Table of density and mean nearest-neighbour distance: crystals of space group I4/m that contain sulfur

This table holds calculated density and mean nearest-neighbour distance for 9 crystals of space group I4/m that contain sulfur. The method was PBEsol, and the program was GPAW. Mean atomic mass needs no calculation and is derived from the formula.

| crystal | mean atomic mass (u) | density (g/cm³) | mean nearest-neighbour distance (Å) |
|---|---|---|---|
| Sr2CuSO6 | 37 | 5.551 | 1.896 |
| Ba2CaReS6 | 69 | 4.817 | 2.536 |
| Mg5TeS4 | 38 | 3.285 | 2.538 |
| Ba2CaWS6 | 69 | 4.716 | 2.555 |
| Ag4TeS5 | 72 | 6.463 | 2.595 |
| Cd5TeS4 | 82 | 6.447 | 2.634 |
| Ba2CdTeS6 | 71 | 4.575 | 2.664 |
| Sn5TeS4 | 85 | 5.614 | 2.781 |
| Pb5TeS4 | 129 | 7.899 | 2.909 |

As a rule, though not in every case, the crystals with a larger mean nearest-neighbour distance also have a higher mean atomic mass. Mg5TeS4 and Ba2CaReS6 go against this tendency. The mean nearest-neighbour distance of Mg5TeS4 is 2.538 Å and that of Ba2CaReS6 is 2.536 Å, but the mean atomic mass of Mg5TeS4, 38 u, is lower than that of Ba2CaReS6, 69 u.